Ionisation energy, electron affinity and minimum direct gap for films with (110) faces

15 films with (110) faces, ionisation energy, electron affinity and minimum direct gap. All values calculated with PBE0@PBE in GPAW. All crystal structures come from a prior relaxation with PBE.

```
crystal          crystal structure                     film  ionisation energy (eV)  electron affinity (eV)  minimum direct gap (eV)
Rb2K3Cl5(110)                    –  11 Å, Rb at the surface                    6.97                   0.739                    6.227
Rb2BrCl(110)                P4/mmm                    5.8 Å                    6.76                   0.985                    5.779
CaO(110)                 rock salt                    3.4 Å                    5.44                   1.008                    4.428
Al2O3(110)                    C2/m                   11.4 Å                    8.21                   2.433                    5.843
ZnTe(110)              zinc blende                    8.7 Å                    6.14                   2.877                    3.263
LiZnP(110)            half-Heusler                    6.1 Å                    5.19                   2.948                    2.776
Pb6Te2SeS3(110)               P2/m                    3.8 Å                    5.07                   3.387                    1.681
SiGeO4(110)                 C222_1                   15.2 Å                   10.04                   3.454                    6.650
GaN(110)               zinc blende                    9.6 Å                    7.03                   3.719                    3.310
Ga5Sb3As2(110)                   –  11 Å, As at the surface                    5.27                   3.760                    1.523
GaP(110)               zinc blende                    9.7 Å                    6.11                   3.785                    3.082
HfSiO4(110)                  F-43m                   11.7 Å                    7.21                   3.866                    3.357
SnS(110)                      Pnma                    5.7 Å                    6.05                   3.922                    2.322
K3Ag2Cl5(110)                    –  11 Å, Ag at the surface                    8.46                   3.995                    4.551
Zn3SO2(110)                 Cmc2_1                   10.4 Å                    7.94                   4.148                    3.836
```

- Ionisation energy and minimum direct gap tend to rise together: where ionisation energy is higher, minimum direct gap is mostly larger.
- Against the tendency: ionisation energy 6.14 eV for ZnTe(110) and 5.44 eV for CaO(110), minimum direct gap 3.263 eV and 4.428 eV. The minimum direct gap of ZnTe(110) is thus smaller despite its higher ionisation energy.
- Compared with Rb2BrCl(110), HfSiO4(110) too has the higher ionisation energy (7.21 eV against 6.76 eV) but a minimum direct gap that is smaller (3.357 eV against 5.779 eV).
- The minimum direct gap of SiGeO4(110), 6.650 eV, is the largest in the table. That of Ga5Sb3As2(110), 1.523 eV, is the smallest.